For 18 crystals of three elements I have put together the band gaps below. None of these numbers are measured. They come from HSEsol calculations run in VASP 6.6.1. For the crystal structures, a relaxation with another method, PBE+D3(BJ), was done first. Only the mean atomic mass is not a calculated value here. It is taken from the formula of each crystal.

| crystal | mean atomic mass (u) | band gap (eV) |
|---|---|---|
| VOF3 (P2_1/c) | 25 | 5.18 |
| CaCdCl4 (C2/m) | 49 | 5.08 |
| NaH2N (P4_2/ncm) | 10 | 3.87 |
| CdHgI4 (P-4m2) | 137 | 2.31 |
| ZrPI (P3m1) | 83 | 2.09 |
| ZrAsBr (P3m1) | 82 | 1.98 |
| InCuBr4 (C2/m) | 83 | 1.69 |
| BiTeCl (P6_3mc) | 124 | 1.66 |
| Sn2SeS3 (P3m1) | 69 | 1.47 |
| CuTe2Br (P2_1/c) | 100 | 1.32 |
| W3MoSe8 (Pmm2) | 107 | 1.28 |
| Mo2SeS3 (P3m1) | 61 | 1.20 |
| Zn2PBr (R3m) | 60 | 0.68 |
| ZrHfSe4 (P2/m) | 98 | 0.68 |
| AgH2N (P4_2/ncm) | 31 | 0.64 |
| Y2Te2S (R-3m) | 93 | 0.64 |
| Al2CO (F-43m) | 20 | 0.60 |
| AlB5As6 (P-6m2) | 44 | 0.00 |

The band gap is largest for VOF3 (5.18 eV) and smallest for AlB5As6 (0.00 eV). There is no clear pattern linking the mean atomic mass to the band gap in these data.